For 18 crystals of three elements, the minimum direct gap and formation energy were calculated with LDA using SIESTA 5.4.2, and the results are given in the following table.

```
crystal          structure  minimum direct gap (eV)  formation energy (eV/atom)
WMoTe4                Pmma                    0.759                       -0.11
InAlSb2                R3m                    0.542                       -0.12
BeCd2Se3              P3m1                    0.998                       -0.45
Cu2WS4               I-42m                    1.693                       -0.51
InAgS2               I-42d                    0.342                       -0.55
Zn2HgS3                R3m                    0.785                       -0.61
Pb8Se5S3              P2/m                    0.167                       -0.63
Mo2TeS3               Imm2                    0.728                       -0.92
Al2InN3               C2/m                    2.590                       -1.08
Mg6TeSe5                R3                    2.350                       -1.18
NaAlS2               I-42d                    3.579                       -1.37
GaHF2               P4/mmm                    1.628                       -1.84
ScAl5N6               P3m1                    2.975                       -1.92
WSnO5                   Pm                    0.790                       -2.20
AlBiO3    cubic perovskite                    1.927                       -2.50
YAuO2             P6_3/mmc                    2.640                       -2.52
ScAgO2                R-3m                    2.689                       -2.64
SrCaO2               P-6m2                    3.244                       -3.27
```

Of the crystals in the table, NaAlS2 had the largest minimum direct gap, at 3.579 eV, and Pb8Se5S3 the smallest, at 0.167 eV. Crystals with a higher formation energy tended to have a smaller minimum direct gap. This tendency did not hold for Al2InN3 and WSnO5. Although Al2InN3 had the higher formation energy (-1.08 eV/atom against -2.20 eV/atom), its minimum direct gap of 2.590 eV was larger than the 0.790 eV of WSnO5.